Listed here are effective hole mass and band gap for 9 crystals of four elements. The values were obtained from calculations with PBE in FLEUR. All structures had previously been relaxed using PBEsol. The mean atomic mass was obtained from the formula, not from the calculations.

| crystal | hole mass (mₑ) | mean atomic mass (u) | band gap (eV) |
|---|---|---|---|
| KMgHBr2 (Pmmm) | 1.53 | 45 | 4.141 |
| Mg2TiGeO6 (R3) | 1.60 | 27 | 3.305 |
| Al2Ga3InN6 (P31m) | 0.51 | 38 | 2.142 |
| MgAgHBr2 (Pmmm) | 0.92 | 59 | 2.070 |
| YSc2AlN4 (Pm) | 0.53 | 33 | 1.619 |
| SiGe2SnO8 (Pmmm) | 1.49 | 35 | 1.577 |
| Al4GaInP6 (P3m1) | 0.38 | 40 | 1.182 |
| CaZn2CdO4 (Amm2) | 0.64 | 43 | 0.908 |
| ScAlGaN3 (I4mm) | 0.33 | 31 | 0.814 |

Where the band gap is larger, the effective hole mass is usually larger too. Not all crystals follow this pattern. For Al2Ga3InN6, the band gap is 2.142 eV and thus larger than the 1.577 eV of SiGe2SnO8, while the effective hole mass of Al2Ga3InN6 (0.51 mₑ) is smaller than that of SiGe2SnO8 (1.49 mₑ).

Of the listed crystals, Mg2TiGeO6 has the largest effective hole mass, at 1.60 mₑ, and ScAlGaN3 the smallest, at 0.33 mₑ. The 4 crystals that contain aluminium have a mean effective hole mass of 0.44 mₑ, against 1.24 mₑ for the remaining crystals.